For 15 crystals of three elements, I calculated the volume per atom and density with PBEsol, using Quantum ESPRESSO 7.5. The values are collected below. Note that the mean atomic mass column comes from the chemical formula, not from the calculations.

| crystal | structure | volume per atom (Å³) | mean atomic mass (u) | density (g/cm³) |
|---|---|---|---|---|
| VMo2N3 | P6_3/mmc | 9.3 | 47.48 | 8.463 |
| TiMoN2 | Pmma | 9.6 | 42.96 | 7.414 |
| Sc4AlN5 | R-3m | 10.6 | 27.68 | 4.345 |
| Si3PbC4 | R3m | 12.3 | 42.44 | 5.734 |
| Sn3PbO8 | Cmmm | 12.6 | 57.61 | 7.570 |
| NiPtIr2 | P3m1 | 13.6 | 159.55 | 19.548 |
| AuAsO2 | R-3m | 14.2 | 75.97 | 8.867 |
| Sr3CrN3 | P6_3/m | 18.9 | 50.98 | 4.474 |
| TaAgS3 | Amm2 | 19.0 | 77.00 | 6.738 |
| CaAuAs | P6_3/mmc | 21.8 | 103.99 | 7.925 |
| Ge3SnSe4 | Cmmm | 22.6 | 81.56 | 5.983 |
| Sn5Se4S | R-3m | 25.7 | 94.15 | 6.084 |
| Ta3VSe10 | Amm2 | 31.2 | 98.82 | 5.266 |
| SrCd2Bi2 | P-3m1 | 31.6 | 146.08 | 7.682 |
| KMgSb | P6_3mc | 38.3 | 61.72 | 2.675 |

The volume per atom ranges from 9.3 Å³ for VMo2N3 to 38.3 Å³ for KMgSb. As a rule, though not without exceptions, a higher mean atomic mass goes together with a larger volume per atom in this table. This does not hold for NiPtIr2 and KMgSb. Although the mean atomic mass of NiPtIr2 is higher (159.55 u compared with 61.72 u), its volume per atom is smaller (13.6 Å³ compared with 38.3 Å³). The 4 crystals that contain nitrogen have a mean volume per atom of 12.1 Å³, against 22.1 Å³ for the others.